# Calculated longitudinal speed of sound and formation energy of crystals that contain hafnium

The table below lists the longitudinal speed of sound and formation energy I have calculated so far for 10 crystals that contain hafnium, using PET-OMAD-S in UPET 0.3.1.

```
crystal               longitudinal speed of sound (km/s)  formation energy (eV/atom)
HfTi2N3 (I4/mmm)                                   7.242                     −1.9356
ZrHfCN (Pm)                                        6.524                     −1.5132
Hf6NbC4N3 (R3m)                                    6.039                     −1.3277
HfSiGeN4 (Cc)                                      6.355                     −0.8751
Hf3Ge3N8 (R-3m)                                    6.554                     −0.8418
HfTi3Si3Ge (Pm)                                    6.205                     −0.8062
Hf3Nb2Al3 (P6_3/mcm)                               4.553                     −0.3197
HfSnTe4 (I-4)                                      2.056                     −0.1898
ZrHf (R-3m)                                        3.446                      0.0455
Hf2Si4Ge3C3 (P3m1)                                 5.067                      0.0608
```

As far as I can see, the formation energy tends to run against the longitudinal speed of sound: where the longitudinal speed of sound is higher, the formation energy is usually lower. I note an exception in Hf3Ge3N8 compared with Hf6NbC4N3: its longitudinal speed of sound is higher (6.554 km/s versus 6.039 km/s), while its formation energy is higher (−0.8418 eV/atom versus −1.3277 eV/atom). Averaged over the 5 crystals that contain nitrogen, the longitudinal speed of sound is 6.543 km/s. For the rest it is 4.265 km/s. Some of these crystals exist only on paper, and calculations of this kind cannot show whether each of them can be made.